## Table of mean nearest-neighbour distance and density: elemental crystals

This memo covers 14 elemental crystals. Their mean nearest-neighbour distance and density were calculated with GPAW using MS2, and the results are tabulated below.

<table>
<tr><th>crystal</th><th>mean nearest-neighbour distance (Å)</th><th>density (g/cm³)</th></tr>
<tr><td>Sn (bcc)</td><td>3.2199</td><td>7.7</td></tr>
<tr><td>In (bcc)</td><td>3.2057</td><td>7.5</td></tr>
<tr><td>Hf (hcp)</td><td>3.0934</td><td>13.7</td></tr>
<tr><td>Sn (I4_1/amd)</td><td>3.0076</td><td>7.4</td></tr>
<tr><td>Ta (fcc)</td><td>2.9516</td><td>16.5</td></tr>
<tr><td>Ti (fcc)</td><td>2.8996</td><td>4.6</td></tr>
<tr><td>Ti (hcp)</td><td>2.8685</td><td>4.6</td></tr>
<tr><td>Sn (diamond)</td><td>2.8224</td><td>5.7</td></tr>
<tr><td>Mo (bcc)</td><td>2.7198</td><td>10.3</td></tr>
<tr><td>Ir (fcc)</td><td>2.7001</td><td>22.9</td></tr>
<tr><td>Rh (fcc)</td><td>2.6843</td><td>12.5</td></tr>
<tr><td>Ru (bcc)</td><td>2.6170</td><td>12.2</td></tr>
<tr><td>Ge (diamond)</td><td>2.4571</td><td>5.3</td></tr>
<tr><td>C (diamond)</td><td>1.5376</td><td>3.6</td></tr>
</table>

For this set of crystals, knowing the mean nearest-neighbour distance gives little guide to the density. A similar mean nearest-neighbour distance does not guarantee a similar density. Sn (I4_1/amd) (3.0076 Å) and Ta (2.9516 Å) have densities of 7.4 g/cm³ and 16.5 g/cm³ respectively. Of the crystals listed, Ir has the highest density (22.9 g/cm³) and C the lowest (3.6 g/cm³).